Calculated values of transverse speed of sound, mean nearest-neighbour distance and bulk modulus across crystals that contain indium

The table lists the transverse speed of sound, mean nearest-neighbour distance and bulk modulus of 10 crystals that contain indium. We calculate all values with PET-OMat-S in UPET.

```
crystal       structure  transverse speed of sound (km/s)  mean nearest-neighbour distance (Å)  bulk modulus (GPa)
Al3In5Te8            C2                               1.5                               2.8190                19.7
ZnIn2SeS3            Cm                               2.2                               2.4326                38.5
In4Sb2AsP           R3m                               2.0                               2.7128                42.0
Al3In5Sb6AsP         Pm                               2.2                               2.6571                43.9
GaIn3As4           Amm2                               2.2                               2.5906                50.3
GaIn2As2N            Cm                               2.4                               2.2345                67.9
In2SeN             R-3m                               2.3                               2.5719                86.7
YInN2              P3m1                               2.6                               2.2128               107.2
Al5In4Ni6            R3                               3.1                               2.4892               112.4
Mn2Al3InCo2        Fmmm                               3.1                               2.5739               127.6
```

Of all entries, Mn2Al3InCo2 shows the highest bulk modulus, at 127.6 GPa, while Al3In5Te8 shows the lowest bulk modulus, at 19.7 GPa. A higher transverse speed of sound mostly goes with a higher bulk modulus in this set. One exception is ZnIn2SeS3: its transverse speed of sound is higher than that of In4Sb2AsP (2.2 km/s against 2.0 km/s), yet its bulk modulus is lower (38.5 GPa against 42.0 GPa). These results say nothing about whether all the crystals can be made, and several of them are so far only hypothetical.